For 10 crystals that contain tin we calculated the density, formation energy and mean nearest-neighbour distance with SevenNet-l3i5 in SevenNet. The values are set out in the following table.

```
crystal     structure  density (g/cm³)  formation energy (eV/atom)  mean nearest-neighbour distance (Å)
SiSn3O8          P3m1              2.7                      −1.559                                 1.79
ZrGe3Sn2O9      P-3m1              5.4                      −1.403                                 2.09
SrZr2SnO6      P4/mmm              5.4                      −2.722                                 2.27
Sr3ZrSn2O9      P-3m1              5.7                      −2.532                                 2.23
HfTiSn2O6        Amm2              6.6                      −2.392                                 1.98
Ba3Ru2SnO9       Cmmm              7.0                      −1.848                                 2.21
ZnCd3Sn2O8         Pm              7.1                      −1.336                                 2.13
In2NiPdSn4      P-3m1              7.5                      −0.214                                 2.72
Mn3Co3Sn2        P4mm              8.9                       0.067                                 2.55
Ag2Au6Sn         Imm2             14.9                      −0.039                                 2.94
```

For mean nearest-neighbour distance, the extremes are Ag2Au6Sn at 2.94 Å and SiSn3O8 at 1.79 Å, the former being the largest and the latter the smallest in the table. Crystals whose density is higher mostly show a larger mean nearest-neighbour distance as well. This does not hold for every pair. ZnCd3Sn2O8 has the higher density (7.1 g/cm³ against 5.4 g/cm³ for SrZr2SnO6), yet its mean nearest-neighbour distance is smaller: 2.13 Å against 2.27 Å.